Listed below are 12 crystals that contain tellurium with their mean nearest-neighbour distance and minimum optical phonon frequency, as computed with SevenNet-l3i5 in SevenNet 0.13.0.

| crystal | structure | mean nearest-neighbour distance (Å) | min. optical phonon at Γ (cm⁻¹) |
|---|---|---|---|
| Ca2MgTeO6 | Fm-3m | 2.1045 | −209.81 |
| SrPb2TeO6 | Fm-3m | 2.2026 | −202.56 |
| FePb2TeO6 | Fm-3m | 2.1513 | −166.15 |
| Sr2PtTeO6 | I4/m | 2.1827 | −78.13 |
| LiGaTeS | P3m1 | 2.6574 | −57.47 |
| ZnCuTe2 | Pmc2_1 | 2.5817 | 21.44 |
| MgZnCd2Te4 | P3m1 | 2.7892 | 24.29 |
| Cd4Fe2Te3Se3 | Pm | 2.6286 | 24.77 |
| Zn2Cd2Te3Se | R3m | 2.6892 | 26.60 |
| BiSbTe3 | Cc | 2.9252 | 27.27 |
| MgHgTeSe | Pmm2 | 2.7072 | 31.15 |
| MgCdTe2 | P-4m2 | 2.8321 | 36.69 |

The minimum optical phonon frequency and the mean nearest-neighbour distance tend to increase together across the table. Zn2Cd2Te3Se departs from this tendency: its minimum optical phonon frequency is higher than that of MgZnCd2Te4 (26.60 cm⁻¹ against 24.29 cm⁻¹), yet its mean nearest-neighbour distance is smaller (2.6892 Å against 2.7892 Å).

A negative entry in the phonon table represents an imaginary frequency, and the structure in this form is therefore not stable.